## Calculated density and mean nearest-neighbour distance of crystals of space group P4/mmm

Using UPET 0.3.1 with PET-OMAD-S, I obtained density and mean nearest-neighbour distance for 8 crystals of space group P4/mmm. These are listed in the table. I did not calculate the mean atomic mass. It is taken from the formula of each crystal.

| crystal | mean atomic mass (u) | density (g/cm³) | mean nearest-neighbour distance (Å) |
|---|---|---|---|
| NaLiH2 | 8 | 1.2 | 2.224 |
| CsKI2 | 106 | 3.5 | 3.688 |
| KAg | 73 | 3.8 | 3.455 |
| MgZnSe2 | 62 | 5.3 | 2.681 |
| Sr2GaAgO4 | 52 | 5.8 | 2.113 |
| V2CN | 32 | 6.2 | 2.045 |
| MgRu | 63 | 6.9 | 2.697 |
| In2Ru | 110 | 8.8 | 2.727 |

Sorting by mean atomic mass shows a tendency: the crystals with a higher mean atomic mass mostly have a larger mean nearest-neighbour distance. This does not hold for Sr2GaAgO4 and NaLiH2. Although Sr2GaAgO4 has the higher mean atomic mass (52 u against 8 u), its mean nearest-neighbour distance of 2.113 Å is smaller than that of NaLiH2, 2.224 Å.